# Maximum gap near the Fermi level and maximum atomic spin moment of point defects in crystals that contain strontium

The table lists maximum gap near the Fermi level and maximum atomic spin moment for 7 point defects in crystals that contain strontium, calculated with PBE in GPAW. The crystal structures had been relaxed with PBEsol before these calculations.

```
crystal     crystal structure                            defect  max. gap near the Fermi level (eV)  max. spin moment of an atom (μB)
BaSrZrTiO6              F-43m                           16.7% N                                 1.2                               0.3
SrCdF4                   R-3m        Ag-doped, cell of 24 atoms                                 2.5                               0.6
SrCaF4                   R-3m  F interstitial, cell of 25 atoms                                 6.7                               0.4
SrLiTiH6                F-43m        Pt-doped, cell of 36 atoms                                 1.7                               0.8
BaSrLi2F6              P4/mmm                            25% Cd                                 3.1                               0.2
SrTiO3                 I4/mcm                          16.7% Br                                 3.2                               0.4
BaSrMgTeO6              F-43m                           8.33% N                                 1.0                               0.3
```

In this table, the maximum gap near the Fermi level and the maximum atomic spin moment are not related in any clear way. Of all entries, the F interstitial in SrCaF4 has the largest maximum gap near the Fermi level (6.7 eV) and BaSrMgTeO6 with 8.33% N the smallest maximum gap near the Fermi level (1.0 eV). The 3 crystals that contain fluorine have a mean maximum gap near the Fermi level of 4.1 eV. The others average 1.8 eV.